The table we put together listed the transverse speed of sound, Poisson's ratio, minimum optical phonon frequency and mean nearest-neighbour distance of 15 crystals of three elements, all calculated with SevenNet-0 in SevenNet.

| crystal | structure | transverse speed of sound (km/s) | Poisson's ratio | min. optical phonon at Γ (cm⁻¹) | mean nearest-neighbour distance (Å) |
|---|---|---|---|---|---|
| MgWO4 | Cmcm | 2.469 | 0.222 | 80 | 1.85 |
| ZrGeO4 | Pmmm | 3.935 | 0.310 | -59 | 1.99 |
| YNbO4 | P2_1 | 3.383 | 0.308 | 75 | 2.04 |
| YMn2O4 | C2/c | 3.033 | 0.329 | 73 | 2.05 |
| Ti5CN4 | Immm | 5.400 | 0.272 | 144 | 2.13 |
| Nb4CN3 | Cmmm | 3.083 | 0.378 | -135 | 2.19 |
| NiIrSi2 | Pmm2 | 2.391 | 0.385 | 110 | 2.38 |
| TiSnS4 | Imma | 2.182 | 0.293 | 49 | 2.47 |
| Si3Ge4Pb | Amm2 | 1.370 | 0.414 | 16 | 2.48 |
| Na2V3Cl8 | R-3m | 1.696 | 0.350 | 63 | 2.55 |
| Nb2Co3Mo | R-3m | 2.543 | 0.376 | 58 | 2.59 |
| Al2CuAg | P-6m2 | 1.801 | 0.407 | 57 | 2.63 |
| In4As3P | P3m1 | 1.887 | 0.316 | 34 | 2.63 |
| CuAuSn8 | C222 | 0.975 | 0.426 | 20 | 2.83 |
| YZrPt2 | Amm2 | 1.381 | 0.415 | 43 | 2.85 |

The highest transverse speed of sound in the table belonged to Ti5CN4 (5.400 km/s), and the lowest transverse speed of sound belonged to CuAuSn8 (0.975 km/s). Crystals whose transverse speed of sound was higher usually had a mean nearest-neighbour distance that was smaller, with some exceptions. An exception we marked was Ti5CN4. Its transverse speed of sound of 5.400 km/s was higher than the 2.469 km/s of MgWO4, but its mean nearest-neighbour distance of 2.13 Å came out larger than the 1.85 Å of MgWO4. Likewise, when we put In4As3P next to Si3Ge4Pb, In4As3P had the higher transverse speed of sound at 1.887 km/s compared with 1.370 km/s, but for mean nearest-neighbour distance it was the other way round from what the trend suggested, with 2.63 Å for In4As3P being larger than 2.48 Å for Si3Ge4Pb. In the table we put up, a negative frequency stood for an imaginary one, and that meant the structure was not stable in this form.